# Calculated formation energy, density and volume per atom for a set of crystals of space group I4/mmm

Gathered in the table are 10 crystals of space group I4/mmm, together with their formation energy, density and volume per atom as calculated with SevenNet using SevenNet-l3i5. The column of mean atomic masses derives from the formulas and not from the calculations.

```json
[
  {"crystal": "WMo2", "mean atomic mass (u)": 125, "formation energy (eV/atom)": -0.036, "density (g/cm³)": 13.0, "volume per atom (Å³)": 16.01},
  {"crystal": "MnCo5Pt2", "mean atomic mass (u)": 92, "formation energy (eV/atom)": -0.067, "density (g/cm³)": 12.4, "volume per atom (Å³)": 12.38},
  {"crystal": "Hf2N2O", "mean atomic mass (u)": 80, "formation energy (eV/atom)": -2.267, "density (g/cm³)": 7.6, "volume per atom (Å³)": 17.44},
  {"crystal": "HfMo2CN2", "mean atomic mass (u)": 68, "formation energy (eV/atom)": -0.536, "density (g/cm³)": 10.3, "volume per atom (Å³)": 11.08},
  {"crystal": "LaNi2P2", "mean atomic mass (u)": 64, "formation energy (eV/atom)": -1.022, "density (g/cm³)": 6.8, "volume per atom (Å³)": 15.46},
  {"crystal": "NiCu2", "mean atomic mass (u)": 62, "formation energy (eV/atom)": -0.008, "density (g/cm³)": 9.0, "volume per atom (Å³)": 11.43},
  {"crystal": "Ba3Sc2O6", "mean atomic mass (u)": 54, "formation energy (eV/atom)": -3.044, "density (g/cm³)": 5.2, "volume per atom (Å³)": 17.32},
  {"crystal": "ZrCo2Si2", "mean atomic mass (u)": 53, "formation energy (eV/atom)": -0.827, "density (g/cm³)": 6.5, "volume per atom (Å³)": 13.58},
  {"crystal": "YMg2PO2", "mean atomic mass (u)": 33, "formation energy (eV/atom)": -2.154, "density (g/cm³)": 3.7, "volume per atom (Å³)": 15.05},
  {"crystal": "Mg4ZnO5", "mean atomic mass (u)": 24, "formation energy (eV/atom)": -2.422, "density (g/cm³)": 4.1, "volume per atom (Å³)": 9.76}
]
```

The data suggest that the density is generally higher in crystals whose formation energy is higher. One departure from the trend concerns NiCu2 and MnCo5Pt2. Although the formation energy of NiCu2 is higher, at -0.008 eV/atom compared with -0.067 eV/atom, its density is lower, 9.0 g/cm³ against 12.4 g/cm³.